### Calculated maximum atomic spin moment and density of states near the Fermi level across point defects in crystals that contain oxygen

Below are 6 point defects in crystals that contain oxygen. For each one the table gives the maximum atomic spin moment and density of states near the Fermi level, as calculated with HSE06 in the unnamed code. Before these calculations, the crystal structures were relaxed with r2SCAN.

```
crystal    crystal structure                        defect  max. spin moment of an atom (μB)  DOS within 0.4 eV of the Fermi level (states/eV per atom)
BaFeO3              P6_3/mmc    Ru-doped, cell of 30 atoms                             4.111                                                      0.135
CrAg2O2                P-3m1  Cr vacancy, cell of 34 atoms                             2.133                                                      0.125
ScMnAsO               P4/nmm   O vacancy, cell of 31 atoms                             4.288                                                      0.203
MoSnO4                I4_1md     W-doped, cell of 24 atoms                             1.751                                                      0.035
Sr2AlMoO6              Fm-3m  Al vacancy, cell of 39 atoms                             0.271                                                      0.101
VO2                 P4_2/mnm    Rh-doped, cell of 24 atoms                             1.129                                                      0.072
```

A larger maximum atomic spin moment mostly comes with a higher density of states near the Fermi level in this table, though not in every case. Exceptions exist. Take W-doped MoSnO4: its maximum atomic spin moment, 1.751 μB, is larger than that of the Al vacancy in Sr2AlMoO6, 0.271 μB. Yet its density of states near the Fermi level, 0.035 states/eV per atom, is lower than that of the Al vacancy in Sr2AlMoO6, 0.101 states/eV per atom. At the top end of the density of states near the Fermi level range sits the O vacancy in ScMnAsO with 0.203 states/eV per atom, and at the bottom end sits W-doped MoSnO4 with 0.035 states/eV per atom.